# A comparison of elastic constant C44, transverse speed of sound and c-axis product of resistivity and mean free path in crystals of space group P4/mmm

This section looks at 10 crystals of space group P4/mmm. For each of them, the elastic constant C44, transverse speed of sound and c-axis product of resistivity and mean free path were calculated with PBEsol, using GPAW.

```
crystal  C44 (GPa)  transverse speed of sound (km/s)  c-axis product of resistivity and mean free path (×10⁻¹⁶ Ω m²)
Ta2CuW        69.7                               2.1                                                             7.8
Ta2PtW       113.6                               2.1                                                             9.1
TaPt         168.7                               2.6                                                             9.0
TaAlCo2      126.8                               3.0                                                             8.3
TaCo2Cu      155.1                               3.1                                                            38.9
Ru2SiGe       72.4                               3.2                                                            17.8
TaAl2Cu      102.2                               3.3                                                            13.6
Al2NiRu      115.5                               3.9                                                            17.5
NbMoGe4      165.1                               3.9                                                            53.5
AlCo2Mo      182.9                               4.1                                                            13.8
```

Of the crystals in the table, NbMoGe4 has the largest c-axis product of resistivity and mean free path, at 53.5 ×10⁻¹⁶ Ω m², and Ta2CuW has the smallest c-axis product of resistivity and mean free path, at 7.8 ×10⁻¹⁶ Ω m². As a rough trend, the c-axis product of resistivity and mean free path is larger for crystals whose transverse speed of sound is higher. AlCo2Mo and TaCo2Cu go against this tendency. AlCo2Mo has the higher transverse speed of sound of the two (4.1 km/s against 3.1 km/s), but its c-axis product of resistivity and mean free path (13.8 ×10⁻¹⁶ Ω m²) is smaller than that of TaCo2Cu (38.9 ×10⁻¹⁶ Ω m²).